**Computed formation energy and mean nearest-neighbour distance of crystals that contain tin**

The values of formation energy and mean nearest-neighbour distance below were calculated, not measured. They cover 10 crystals that contain tin and were obtained with PBEsol in the unnamed plane-wave code. Unlike the other columns, the mean atomic mass follows from the formula and was not calculated.

```
crystal               formation energy (eV/atom)  mean nearest-neighbour distance (Å)  mean atomic mass (u)
CaSn3SeS3 (P4/mmm)                       -0.8849                                2.888                 71.42
Pd2SnBi (P-6m2)                          -0.4171                                2.760                135.13
AuSn (P6_3/mmc)                          -0.0369                                2.737                157.84
CsTl3Sn2Cl12 (P-4m2)                     -1.1977                                2.681                 78.27
Ge2SnS3 (I4/mmm)                         -0.3229                                2.616                 60.02
Ge3SnPb3C (Amm2)                          0.6240                                2.519                121.28
ZnSnAs2 (I-42d)                          -0.1502                                2.492                 83.48
BaSn3O6 (R3m)                            -1.4923                                2.174                 58.95
Ge3Sn3P5N3 (P-6)                          0.3634                                2.148                 55.07
Zn2SnO3 (Imm2)                           -1.2491                                2.024                 49.58
```

For the mean nearest-neighbour distance, Zn2SnO3 marks the low end of the table and CaSn3SeS3 the high end. Sorting by the mean atomic mass roughly sorts the crystals by the mean nearest-neighbour distance as well, in the same direction. One exception involves Ge3SnPb3C and CaSn3SeS3. Of the two, Ge3SnPb3C has the higher mean atomic mass, 121.28 u to 71.42 u. Its mean nearest-neighbour distance, at 2.519 Å, is smaller than the 2.888 Å of CaSn3SeS3.